For this exercise we computed the ionisation energy and minimum direct gap of 6 films that contain phosphorus with PBEsol+D3, using GPAW 26.7.0, and collected the results in the following table. All calculations start from structures that were relaxed with PBE in a previous step.

```
crystal               crystal structure   film  ionisation energy (eV)  minimum direct gap (eV)
In3AsP2(100)                      I-4m2  4.3 Å                    5.22                     1.68
Al2PN(11-20)                       P3m1  5.2 Å                    5.34                     1.57
Ga2PN(11-20)                       P3m1  7.1 Å                    5.40                     1.03
GaIn2AsP2(010)                     Imm2  8.3 Å                    5.05                     0.92
Al3Ga3Sb3As2P(10-10)               P31m  6.3 Å                    5.09                     0.82
Ga3Sb2P(100)                      I-4m2  4.2 Å                    4.78                     0.59
```

On the whole, the minimum direct gap rises along with the ionisation energy: where the ionisation energy is higher, the minimum direct gap is usually larger too. Contrary to this tendency, Ga2PN(11-20) has a higher ionisation energy than In3AsP2(100) (5.40 eV against 5.22 eV), while its minimum direct gap is smaller (1.03 eV against 1.68 eV). Of all the crystals here, In3AsP2(100) has the largest minimum direct gap (1.68 eV), while Ga3Sb2P(100) has the smallest (0.59 eV).